**Data set of minimum direct gap and ionisation energy for single layers**

The minimum direct gap and ionisation energy given here for 9 single layers were obtained by calculation, using PBEsol as implemented in PySCF. The geometries were not relaxed with the method used for the values here, but with PBE.

| crystal | minimum direct gap (eV) | ionisation energy (eV) |
|---|---|---|
| GeO2 | 3.2 | 8.498 |
| CdSnCl4 | 3.3 | 6.908 |
| HfSnS4 | 0.9 | 6.899 |
| InS | 1.6 | 6.335 |
| InSe | 1.4 | 5.927 |
| BN | 4.6 | 5.907 |
| BiAsTeSe2 | 0.8 | 5.803 |
| AlN | 3.8 | 5.423 |
| InTe | 1.3 | 5.422 |

GeO2 has the highest ionisation energy in this set, 8.498 eV, while InTe has the lowest, 5.422 eV. Comparing the minimum direct gap with the ionisation energy across the table, no clear pattern appears.